The table below lists the transverse speed of sound, formation energy, mean nearest-neighbour distance and bulk modulus of 12 crystals of space group C2/m that contain calcium, all calculated with SevenNet-l3i5 in SevenNet 0.13.0.

| crystal | transverse speed of sound (km/s) | formation energy (eV/atom) | mean nearest-neighbour distance (Å) | bulk modulus (GPa) |
|---|---|---|---|---|
| BaCa5 | 1.76 | 0.01 | 3.9689 | 14 |
| CaMnTe2 | 1.87 | -0.82 | 3.0258 | 38 |
| CaLaPd4As4 | 1.26 | -0.84 | 2.6894 | 94 |
| Ca4TeCI2 | 1.87 | -1.09 | 2.7940 | 22 |
| Ca2AuO3 | 2.46 | -1.94 | 2.1776 | 81 |
| Ca4AgAuO6 | 2.73 | -1.96 | 2.2267 | 80 |
| Ca2AgO3 | 3.14 | -1.98 | 2.2497 | 84 |
| Ca2BiSbO6 | 2.89 | -2.04 | 2.1154 | 128 |
| Ca2Ge3O8 | 3.52 | -2.16 | 1.9655 | 130 |
| Ca2HfRuO6 | 3.18 | -2.57 | 2.0881 | 169 |
| CaCdF4 | 2.62 | -3.11 | 2.3800 | 88 |
| Ca2ZrTiO6 | 4.42 | -3.17 | 2.0665 | 161 |

The mean nearest-neighbour distance and the bulk modulus pull in opposite directions for most of these crystals, a larger mean nearest-neighbour distance generally coming with a lower bulk modulus. The trend is not without exceptions. The mean nearest-neighbour distance of CaLaPd4As4 is larger than that of Ca2AuO3, 2.6894 Å compared with 2.1776 Å, but the bulk modulus of CaLaPd4As4 is higher: 94 GPa against 81 GPa.

The same thing happens with Ca2HfRuO6 and Ca2Ge3O8, whose mean nearest-neighbour distances are 2.0881 Å and 1.9655 Å respectively. Despite the larger mean nearest-neighbour distance, Ca2HfRuO6 ends up with a bulk modulus of 169 GPa, which is higher than the 130 GPa of Ca2Ge3O8. If the table is split in two, the 7 crystals that contain oxygen average 119 GPa in bulk modulus, while the remaining ones average 51 GPa. For bulk modulus, Ca2HfRuO6 sits at the upper end of the table with 169 GPa and BaCa5 at the lower end with 14 GPa.